Calculated work function and density of states near the Fermi level for films that contain ruthenium

Calculations with PBE in the unnamed code give the work function and density of states near the Fermi level shown here. The set holds 11 films that contain ruthenium.

```
crystal,crystal structure,film,work function (eV),DOS within 0.2 eV of the Fermi level (states/eV per atom)
LuRuB4(010),Pbam,11.4 Å,4.50,0.3
Ni2RuSi6(001),Immm,17.5 Å,4.94,0.4
NiRu2Si6(100),Immm,7.7 Å,4.86,0.4
Ru2SbP(100),Pmn2_1,6.3 Å,4.76,0.6
Zr3RuW2Si3(010),Amm2,12.2 Å,3.86,0.8
VRuN(100),I-4m2,4.0 Å,4.23,0.9
AlRu(110),CsCl type,6.4 Å,4.71,1.0
TiRuO4(100),P-42_1m,4.7 Å,6.17,1.0
Al2CoRu(110),Heusler,4.2 Å,4.76,1.6
Ni2PtRu(100),–,"9 Å, Ru at the surface",5.16,1.7
NiPtRu2(010),C2/m,5.4 Å,4.76,1.9
```

Compare the two ends. NiPtRu2(010) shows the highest density of states near the Fermi level, 1.9 states/eV per atom. LuRuB4(010) shows the lowest density of states near the Fermi level, 0.3 states/eV per atom. Work function and density of states near the Fermi level do not follow each other in any clear way in this set.

A mean density of states near the Fermi level of 0.5 states/eV per atom holds for the 3 crystals that contain silicon. The remaining crystals average 1.1 states/eV per atom. A similar work function does not mean a similar density of states near the Fermi level. AlRu(110) and NiPtRu2(010) show this: 4.71 eV and 4.76 eV, but 1.0 states/eV per atom and 1.9 states/eV per atom.